Effective hole mass, volume per atom, minimum direct gap and effective electron mass calculated for crystals of space group P-6m2

The following table reports calculated effective hole mass, volume per atom, minimum direct gap and effective electron mass for 11 crystals of space group P-6m2, obtained with r2SCAN in the unnamed code.

| crystal | hole mass (mₑ) | volume per atom (Å³) | minimum direct gap (eV) | electron mass (mₑ) |
|---|---|---|---|---|
| La2BeSb2Te | 0.5 | 39.001 | 1.22 | 0.6 |
| La2BeSb2S | 0.5 | 34.858 | 0.78 | 0.6 |
| K3Li3Bi2 | 0.3 | 34.329 | 0.59 | 0.1 |
| Ca3SiTe | 0.2 | 30.268 | 0.67 | 0.3 |
| LaScIn2O6 | 0.9 | 14.699 | 2.02 | 0.3 |
| ScAlBi2O6 | 1.4 | 13.736 | 2.03 | 0.3 |
| Sc5GaN6 | 0.3 | 13.007 | 1.97 | 0.6 |
| InAlN2 | 0.6 | 12.591 | 1.77 | 0.2 |
| KCaLuH6 | 0.8 | 11.878 | 2.49 | 0.7 |
| Sc2AlInO6 | 1.4 | 11.692 | 3.28 | 0.6 |
| Sc2AlGaO6 | 1.2 | 10.673 | 4.04 | 0.6 |

Separating the 4 crystals that contain oxygen from the rest gives mean values of the effective hole mass of 1.2 mₑ and 0.5 mₑ, respectively. The effective hole mass and the minimum direct gap are positively correlated: where the effective hole mass is larger, the minimum direct gap is usually larger too. This trend is not without exceptions. La2BeSb2Te has a larger effective hole mass than Sc5GaN6 (0.5 mₑ against 0.3 mₑ), yet its minimum direct gap is smaller (1.22 eV against 1.97 eV).